**Calculated density of states near the Fermi level and Fermi velocity for elemental crystals**

The table below lists the density of states near the Fermi level and Fermi velocity of 6 elemental crystals, calculated with r2SCAN+SOC in VASP 6.6.1. The crystal structures were relaxed with r2SCAN before these calculations.

<table>
<tr><th>crystal</th><th>structure</th><th>DOS within 0.2 eV of the Fermi level (states/eV per atom)</th><th>mean Fermi velocity (×10⁵ m/s)</th></tr>
<tr><td>Pt</td><td>fcc</td><td>1.614</td><td>4.029</td></tr>
<tr><td>Sn</td><td>bcc</td><td>0.553</td><td>15.320</td></tr>
<tr><td>Sn</td><td>hcp</td><td>0.479</td><td>13.157</td></tr>
<tr><td>Hf</td><td>hcp</td><td>0.680</td><td>4.439</td></tr>
<tr><td>Ir</td><td>hcp</td><td>1.137</td><td>5.034</td></tr>
<tr><td>Sn</td><td>I4_1/amd</td><td>0.444</td><td>13.109</td></tr>
</table>

Crystals with a higher Fermi velocity mostly have a lower density of states near the Fermi level. Sn (bcc) and Sn (I4_1/amd) go against this: Sn (bcc) has a Fermi velocity of 15.320 ×10⁵ m/s and Sn (I4_1/amd) one of 13.109 ×10⁵ m/s, but the density of states near the Fermi level is 0.553 states/eV per atom for Sn (bcc) and 0.444 states/eV per atom for Sn (I4_1/amd), so that of Sn (bcc) is higher. Of all the crystals listed, Pt comes out with the highest density of states near the Fermi level (1.614 states/eV per atom), while Sn (I4_1/amd) has the lowest (0.444 states/eV per atom).